**Computed volume per atom, net spin moment per atom and degree of spin polarisation near the Fermi level for crystals that contain cerium**

This table lists the volume per atom, net spin moment per atom and degree of spin polarisation near the Fermi level of 11 crystals that contain cerium, calculated with PBEsol in GPAW.

```
crystal             volume per atom (Å³)  net moment per atom (μB)  degree of spin polarisation (%)
CeIn3Cd2Rh (P-4m2)                22.476                       0.1                               56
Ce2BiO2 (I4/mmm)                  20.228                       0.2                               90
CeRuPO (P4/nmm)                   15.562                       0.1                               59
CeAlSi (I4_1md)                   20.884                       0.3                               71
CeGa2Pd2 (P4/nmm)                 18.431                       0.1                               52
CeAlGe (I4_1md)                   21.584                       0.3                               76
CeTe (zinc blende)                44.438                       0.9                               87
CeTe (CsCl type)                  27.285                       0.7                               79
CeAlSn (I4_1md)                   24.865                       0.3                               84
CeAuSn (P6_3mc)                   23.968                       0.3                               93
Ce2TiAlO6 (P4/mmm)                11.205                       0.3                               98
```

There is a general tendency here: the volume per atom is mostly larger where the net spin moment per atom is larger. Not every pair fits. The net spin moment per atom of Ce2TiAlO6 is larger than that of CeIn3Cd2Rh (0.3 μB against 0.1 μB), and still the volume per atom of Ce2TiAlO6 is smaller (11.205 Å³ against 22.476 Å³).

Here the volume per atom rises steadily as one element moves down its group: CeAlSi 20.884 Å³, CeAlGe 21.584 Å³, CeAlSn 24.865 Å³. The largest volume per atom in the table belongs to CeTe (zinc blende), at 44.438 Å³, and the smallest volume per atom belongs to Ce2TiAlO6, at 11.205 Å³.